## Bulk modulus, elastic constant C33 and maximum zone-centre phonon frequency without LO shift across crystals of three elements

We calculate the bulk modulus, elastic constant C33 and maximum zone-centre phonon frequency without LO shift of 15 crystals of three elements with MACE-MPA-0, running MACE 0.3.16, and collect the results in this table. The mean atomic mass column needs only the formula of each crystal, not a calculation.

\begin{tabular}{lrrrr}
\hline
crystal & bulk modulus (GPa) & mean atomic mass (u) & C33 (GPa) & max. phonon at Γ, no LO shift (cm⁻¹) \\
\hline
Si4SnC5 (R3m) & 189.8 & 29 & 433.73 & 821.59 \\
Si7PbC8 (P3m1) & 212.7 & 31 & 485.27 & 851.83 \\
Al6AsP5 (P3m1) & 94.4 & 33 & 174.83 & 445.06 \\
YAlN2 (P-6m2) & 131.3 & 36 & 255.19 & 651.93 \\
GaCuO2 (P3m1) & 39.3 & 41 & 39.26 & 556.24 \\
TiNbN2 (P321) & 281.2 & 42 & 525.42 & 627.54 \\
VFe3N (P4/mmm) & 196.1 & 46 & 470.32 & 556.59 \\
CoIrSi4 (P4/mmm) & 164.8 & 61 & 217.57 & 356.50 \\
Zr2V3Mn (R-3m) & 136.8 & 65 & 190.38 & 199.88 \\
AlGaSe3 (R-3c) & 50.1 & 67 & 61.99 & 264.55 \\
TiAl3Ir2 (P-3m1) & 145.2 & 86 & 265.75 & 293.85 \\
HfMoGe (I4mm) & 175.5 & 116 & 217.97 & 200.34 \\
HgRu4Pb (P-6m2) & 189.4 & 135 & 382.26 & 206.80 \\
LaZnPt2 (P6\_3/mmc) & 124.8 & 149 & 181.98 & 219.67 \\
FeAuPt2 (P4/mmm) & 202.3 & 161 & 281.56 & 170.10 \\
\hline
\end{tabular}

TiNbN2 has the highest elastic constant C33 in the table, at 525.42 GPa, and GaCuO2 has the lowest, at 39.26 GPa. The data show a tendency for the elastic constant C33 to follow the bulk modulus, so crystals with a higher bulk modulus mostly show a higher elastic constant C33.

CoIrSi4 breaks the pattern relative to YAlN2. Its bulk modulus is higher (164.8 GPa against 131.3 GPa), while its elastic constant C33 is lower (217.57 GPa against 255.19 GPa). The mean elastic constant C33 is 416.98 GPa among the 3 crystals that contain nitrogen and 244.38 GPa among the others.